This table covers 14 crystals that contain oxygen. The columns give formation energy and band gap, calculated with PBEsol in Quantum ESPRESSO 7.5. Unlike the other values, the mean atomic mass is fixed by the formula. These calculations do not show whether all of these crystals can be made. Some exist only on paper.

| crystal | structure | formation energy (eV/atom) | band gap (eV) | mean atomic mass (u) |
|---|---|---|---|---|
| ZrNb2SiO8 | Pmm2 | -2.552 | 0.0 | 36.09 |
| Sr4MgCr3O10 | I-4m2 | -2.366 | 0.0 | 38.38 |
| MgHgO2 | P-4m2 | -1.423 | 0.0 | 64.22 |
| Zr4Al2CO | P312 | -1.152 | 0.0 | 55.86 |
| TiNbO4 | Pmn2_1 | -2.885 | 0.0 | 34.13 |
| V3WO8 | C2/m | -2.354 | 0.0 | 38.72 |
| Ag8S3O | F-43m | 0.047 | 1.1 | 81.26 |
| Mg6CdO7 | I4/mmm | -2.480 | 1.4 | 26.45 |
| LaScTa2O8 | C222 | -3.214 | 2.5 | 56.15 |
| Mg6ZnO7 | I4/mmm | -2.584 | 2.8 | 23.09 |
| KLaHfO4 | P4/nmm | -3.176 | 3.4 | 60.07 |
| LaYNb2O8 | C2 | -3.243 | 3.6 | 45.13 |
| BaCaZrHfO6 | I-4 | -3.398 | 3.9 | 54.31 |
| LaScHf2O7 | C2/c | -3.446 | 4.1 | 59.35 |

A larger band gap mostly goes with a lower formation energy. Compare Ag8S3O and ZrNb2SiO8. For Ag8S3O, the band gap is 1.1 eV, for ZrNb2SiO8 it is 0.0 eV. So the band gap of Ag8S3O is larger. But the formation energy of Ag8S3O, 0.047 eV/atom, is higher than that of ZrNb2SiO8, -2.552 eV/atom. Mg6CdO7 and TiNbO4 form a further exception. Mg6CdO7 has the larger band gap (1.4 eV, with 0.0 eV for TiNbO4). Its formation energy is nevertheless higher (-2.480 eV/atom, with -2.885 eV/atom for TiNbO4). The formation energy is highest for Ag8S3O (0.047 eV/atom) and lowest for LaScHf2O7 (-3.446 eV/atom).